## Crystals of four elements compared by maximum zone-centre phonon frequency without LO shift and shear modulus

For 14 crystals of four elements, maximum zone-centre phonon frequency without LO shift and shear modulus were calculated with PET-OMat-S+D3(BJ) in UPET 0.3.1 and are tabulated below.

| crystal | structure | max. phonon at Γ, no LO shift (cm⁻¹) | shear modulus (GPa) |
|---|---|---|---|
| Mo4Te4Se3S | P3m1 | 417 | 32.66 |
| Re3Te2Se2Br | P-1 | 273 | 16.60 |
| Sc5AlGaN7 | Cm | 690 | 138.45 |
| Pt2Sn2SeS7 | Cm | 337 | 22.38 |
| MgCd5SeS5 | Cm | 348 | 15.91 |
| Ga2CdGeAs4 | I-42m | 266 | 29.97 |
| K2MgSnF6 | C2/m | 453 | 19.92 |
| Sc2Sb2Te3S3 | Cm | 297 | 20.57 |
| In6Te3Se2S | Cm | 240 | 12.23 |
| ZrHf3SeS7 | Cm | 337 | 27.38 |
| YScIn2N4 | R3m | 598 | 102.75 |
| Cd3HgSeS3 | P3m1 | 289 | 15.54 |
| Na2SnTeO6 | R-3 | 773 | 70.57 |
| ZnHg4Se3S2 | Imm2 | 293 | 15.16 |

Among these crystals, Na2SnTeO6 shows the highest maximum zone-centre phonon frequency without LO shift and In6Te3Se2S the lowest, with 773 cm⁻¹ and 240 cm⁻¹. Where the maximum zone-centre phonon frequency without LO shift is higher, the shear modulus is usually higher too. The trend does not hold for MgCd5SeS5 and Ga2CdGeAs4: with a higher maximum zone-centre phonon frequency without LO shift (348 cm⁻¹ against 266 cm⁻¹), MgCd5SeS5 has a lower shear modulus (15.91 GPa against 29.97 GPa). The trend also fails for K2MgSnF6 versus ZrHf3SeS7, where the higher maximum zone-centre phonon frequency without LO shift of K2MgSnF6 (453 cm⁻¹ vs. 337 cm⁻¹) is accompanied by a lower shear modulus (19.92 GPa vs. 27.38 GPa). Crystals that contain selenium (8 in total) average 317 cm⁻¹ in maximum zone-centre phonon frequency without LO shift, the others 513 cm⁻¹.